## Bromine-doped crystals that contain selenium compared by distance to the site's neighbours and change in volume per atom

The following 17 bromine-doped crystals that contain selenium were calculated with r2SCAN+D3(BJ), using the unnamed plane-wave code. For each crystal the table shows the distance to the site's neighbours and change in volume per atom.

| crystal | crystal structure | defect | mean distance to neighbours (Å) | change in volume (%) |
|---|---|---|---|---|
| HfSeS | P-3m1 | Br-doped, cell of 48 atoms | 2.7727 | -0.2 |
| Ta2Se3S | P3m1 | Br-doped, cell of 24 atoms | 2.7171 | 0.5 |
| TiNbSe | P4/nmm | Br-doped, cell of 24 atoms | 2.7125 | 0.8 |
| WSeS | P-6m2 | Br-doped, cell of 48 atoms | 2.6332 | 0.3 |
| Cd3SeS2 | I-4m2 | Br-doped, cell of 30 atoms | 2.8531 | 1.9 |
| Sb2Te2Se | R-3m | Br-doped, cell of 35 atoms | 3.1048 | 0.5 |
| Bi2Sb2Te3Se3 | R3m | Br-doped, cell of 40 atoms | 3.0104 | 0.3 |
| ZrHf2Se4S2 | Cm | Br-doped, cell of 27 atoms | 2.8179 | 0.5 |
| BiSbTeSe2 | R3m | Br-doped, cell of 35 atoms | 3.0746 | 0.7 |
| TaMo3Se2S6 | Pm | Br-doped, cell of 24 atoms | 2.6145 | 1.2 |
| Sb8Se3 | R-3m | Br-doped, cell of 33 atoms | 3.0940 | 1.3 |
| V2Se | P4/nmm | Br-doped, cell of 24 atoms | 2.6157 | 1.1 |
| GaIn3TeSe3 | P3m1 | Br-doped, cell of 32 atoms | 2.8343 | -0.8 |
| Zn2TeSe | P2 | Br-doped, cell of 24 atoms | 2.9733 | 2.5 |
| SnSeS | P3m1 | Br-doped, cell of 27 atoms | 2.8969 | 3.0 |
| HfGeSe | P4/nmm | Br-doped, cell of 48 atoms | 2.8854 | 0.3 |
| CdHg2Te2Se | P3m1 | Br-doped, cell of 24 atoms | 3.0212 | 2.6 |

Of all the crystals listed, Br-doped SnSeS has the largest change in volume per atom, at 3.0 %. The smallest value belongs to Br-doped GaIn3TeSe3, at -0.8 %. In this table there is no clear relation between the distance to the site's neighbours and the change in volume per atom.